Calculations with r2SCAN in VASP 6.6.1 were carried out for 6 crystals that contain potassium. The resulting formation energy, volume per atom, band gap and density of states near the Fermi level are summarized in the table.

```
crystal            formation energy (eV/atom)  volume per atom (Å³)  band gap (eV)  DOS within 0.2 eV of the Fermi level (states/eV per atom)
KTiO3 (P4mm)                            −2.45                  14.9           0.00                                                      0.504
KAu2BN2 (I4/mmm)                         0.32                  15.5           0.00                                                      0.311
KWN2F (P4/mmm)                          −0.98                  13.2           0.00                                                      0.289
KTa2AgS6 (Cmmm)                         −0.86                  21.2           0.00                                                      0.194
KCuP (P6_3/mmc)                         −0.32                  22.6           0.00                                                      0.620
KSrTaNbO6 (F-43m)                       −3.07                  13.0           0.00                                                      0.174
```

The largest volume per atom in the table is found for KCuP (22.6 Å³), and the smallest volume per atom for KSrTaNbO6 (13.0 Å³). Crystals with a higher formation energy tend to have a larger volume per atom as well. One deviation is seen for KAu2BN2 compared with KTa2AgS6: the formation energy is higher for KAu2BN2 (0.32 eV/atom) than for KTa2AgS6 (−0.86 eV/atom), whereas the volume per atom of KAu2BN2 (15.5 Å³) is smaller than that of KTa2AgS6 (21.2 Å³).